Calculated values of volume per atom and density for crystals that contain oxygen

The following table reports calculated volume per atom and density for 12 crystals that contain oxygen, obtained with SevenNet-0+D3(BJ) in SevenNet. The mean atomic mass is determined by the composition and is therefore not an outcome of the calculations.

```
crystal,volume per atom (Å³),mean atomic mass (u),density (g/cm³)
MgH2O2 (P-3m1),8.15,12,2.4
MgZnGe2O6 (R3),10.00,33,5.5
Hf2TiSiO8 (Pm),10.82,47,7.2
ZrHfO4 (P2_1/m),11.24,56,8.2
SrHfTiPbO6 (Pmmm),13.10,62,7.8
KLiBi2O6 (R32),13.89,56,6.7
Ba2ScNbO6 (P4/mmm),14.28,51,5.9
SrCaZr2O6 (Amm2),14.53,41,4.6
BaSr3Zr4O12 (Im-3m),14.71,48,5.4
BaZr2PbO6 (P4/mmm),14.91,62,6.9
Cs2GePbO4 (C2),23.97,76,5.3
Ba2Cl2O (Cmmm),27.77,72,4.3
```

Of all entries, the volume per atom is largest for Ba2Cl2O, at 27.77 Å³, and smallest for MgH2O2, at 8.15 Å³. For the majority of entries, a crystal whose volume per atom is larger than that of another also has a higher mean atomic mass. This trend is not without exceptions. SrCaZr2O6 has a larger volume per atom than ZrHfO4 (14.53 Å³ against 11.24 Å³), yet its mean atomic mass is lower (41 u against 56 u). A similar inversion also appears for BaSr3Zr4O12 relative to SrHfTiPbO6: its volume per atom is larger (14.71 Å³ against 13.10 Å³), while its mean atomic mass of 48 u is lower than the value of 62 u obtained for SrHfTiPbO6.